## Calculation of band gap and lattice parameter a for crystals of space group I-4 that contain tellurium

For 8 crystals of space group I-4 that contain tellurium, the band gap and lattice parameter a were calculated with HSE06 using VASP, and the values are given below.

```
crystal,band gap (eV),a (Å)
AlGaCu2Te4,1.63,6.0653
GaInCdTe4,1.78,6.2332
GaCuHg2Te4,0.56,6.3137
CoAg2SiTe4,1.40,6.3156
ZnAg2SiTe4,1.56,6.3427
LiGaHg2Te4,1.21,6.3496
MgAg2SiTe4,1.80,6.3854
CdAg2SiTe4,1.49,6.4105
```

The band gap does not follow the lattice parameter a in any clear way here. For CdAg2SiTe4 a lattice parameter a of 6.4105 Å was obtained, the largest in the set, and for AlGaCu2Te4 one of 6.0653 Å, the smallest.